Each row holds one of 10 films with (11-20) faces, with its mean nearest-neighbour distance, band gap and surface energy as calculated by PW91 in SIESTA.

```
crystal          crystal structure    film  mean nearest-neighbour distance (Å)  band gap (eV)  surface energy (J/m²)
Sb(11-20)                     R-3m   8.8 Å                               2.9112           0.00                   0.37
CoCu(11-20)                WC type   4.9 Å                               2.3828           0.00                   2.31
Ti(11-20)                   P6/mmm   9.0 Å                               2.6773           0.00                   2.12
Zr2CN(11-20)                  R-3m   6.5 Å                               2.1694           0.00                   3.04
Ti4PdSi(11-20)               P-6m2   9.0 Å                               2.5569           0.00                   1.95
MgZnO2(11-20)                 R-3m   6.0 Å                               2.0235           1.07                   1.93
IrRu(11-20)                   R-3m   6.8 Å                               2.5974           0.00                   3.11
CdHgTeSe(11-20)                R3m   6.8 Å                               2.7089           1.27                   0.26
MgTe(11-20)               wurtzite  16.0 Å                               2.8022           2.60                   0.32
CuCl(11-20)               wurtzite   3.8 Å                               2.2569           2.02                   0.12
```

The surface energy ranges from 0.12 J/m² for CuCl(11-20) to 3.11 J/m² for IrRu(11-20). A higher surface energy generally goes with a smaller band gap in this table. The tendency does not hold for MgZnO2(11-20) and Sb(11-20). Although MgZnO2(11-20) has a higher surface energy (1.93 J/m², against 0.37 J/m² for Sb(11-20)), its band gap of 1.07 eV is larger than the 0.00 eV of Sb(11-20). With surface energies of 1.95 J/m² and 1.93 J/m², Ti4PdSi(11-20) and MgZnO2(11-20) are almost alike in this respect. Their band gaps, 0.00 eV and 1.07 eV, are not.